# Crystals of space group F-43m: density of states near the Fermi level and Fermi velocity

For 6 crystals of space group F-43m, the density of states near the Fermi level and Fermi velocity were computed at the RPBE level with SIESTA. The results are collected in the table. The calculations were performed on structures previously relaxed at the PBEsol level. Mean atomic masses are obtained from the formulas alone and were not calculated.

| crystal | mean atomic mass (u) | DOS within 0.2 eV of the Fermi level (states/eV per atom) | mean Fermi velocity (×10⁵ m/s) |
|---|---|---|---|
| TaW2Mo | 161.1 | 0.41 | 7.88 |
| TaNbW2 | 160.4 | 0.66 | 7.06 |
| CaHfZnIr | 119.0 | 0.55 | 5.45 |
| MnFePdSi | 61.3 | 0.37 | 4.58 |
| MnAlFePt | 83.2 | 0.59 | 1.56 |
| MnAlFeCo | 49.2 | 1.01 | 0.96 |

Crystals with a higher mean atomic mass tend to have a higher Fermi velocity as well. This tendency is not followed by MnAlFePt and MnFePdSi. Although MnAlFePt has the higher mean atomic mass (83.2 u against 61.3 u), its Fermi velocity is lower (1.56 ×10⁵ m/s against 4.58 ×10⁵ m/s). For the 3 crystals that contain manganese, the Fermi velocity averages 2.37 ×10⁵ m/s, whereas the remaining crystals average 6.80 ×10⁵ m/s. The highest Fermi velocity in the table is found for TaW2Mo (7.88 ×10⁵ m/s), the lowest for MnAlFeCo (0.96 ×10⁵ m/s).